# Bulk modulus and formation energy of crystals that contain niobium

The table below lists bulk modulus and formation energy for 10 crystals that contain niobium, calculated with PET-MAD-S 1.6 in UPET.

| crystal | structure | bulk modulus (GPa) | formation energy (eV/atom) |
|---|---|---|---|
| TaNb3As4P4 | Cm | 123.71 | -0.6613 |
| TiNbRu2 | P4/mmm | 168.75 | -0.5470 |
| TaNbMo4 | Cmmm | 174.15 | -0.1192 |
| NbWSi4 | P2_1/m | 176.37 | -0.3774 |
| Nb3VC2N2 | P-6m2 | 220.72 | -0.8253 |
| TaNbN2 | P3m1 | 238.08 | -0.9287 |
| HfNb2N3 | C2/m | 248.37 | -1.4256 |
| TiNb3N4 | Imm2 | 255.47 | -1.5001 |
| Nb5CN4 | R-3m | 271.99 | -1.0633 |
| TiNb2CN2 | Imm2 | 274.31 | -1.2614 |

- TaNbMo4 has the highest formation energy here, at -0.1192 eV/atom, and TiNb3N4 the lowest, at -1.5001 eV/atom.
- Broadly, a higher formation energy comes with a lower bulk modulus in this table, although the pattern is not strict.
- TaNbMo4 and TaNb3As4P4 go against this tendency. TaNbMo4 has the higher formation energy (-0.1192 eV/atom against -0.6613 eV/atom), yet its bulk modulus is higher (174.15 GPa against 123.71 GPa).